Films with (010) faces with their calculated work function and density of states near the Fermi level

The table lists the work function and density of states near the Fermi level of 11 films with (010) faces. All values were calculated with RPBE in GPAW. The crystal structures were relaxed beforehand with PBE.

| crystal | crystal structure | film | work function (eV) | DOS within 0.2 eV of the Fermi level (states/eV per atom) |
|---|---|---|---|---|
| Li3Mg2(010) | C2/m | 9.6 Å | 3.201 | 0.45 |
| ZrTaMo(010) | Cmmm | 6.9 Å | 4.165 | 1.53 |
| NbMo(010) | – | 9 Å, Mo at the surface | 4.318 | 0.96 |
| GaCoCuAs(010) | Pmn2_1 | 17.3 Å | 4.322 | 0.54 |
| HfSi(010) | NiAs type | 9.7 Å | 4.366 | 0.31 |
| Ni2PtIrSi4(010) | – | 12 Å, Pt at the surface | 4.499 | 0.42 |
| NiIrSi2(010) | – | 12 Å, Ir at the surface | 4.541 | 0.35 |
| MoAsP(010) | Cmc2_1 | 11.6 Å | 4.622 | 0.34 |
| Pt2SiGe(010) | P2_1/m | 3.7 Å | 4.662 | 0.63 |
| FeB(010) | Pnma | 8.8 Å | 4.721 | 0.88 |
| PdTeSe(010) | C2/m | 7.9 Å | 4.739 | 0.53 |

Among these crystals, PdTeSe(010) has the largest work function (4.739 eV) and Li3Mg2(010) the smallest work function (3.201 eV). The work function does not follow the density of states near the Fermi level in any consistent way here.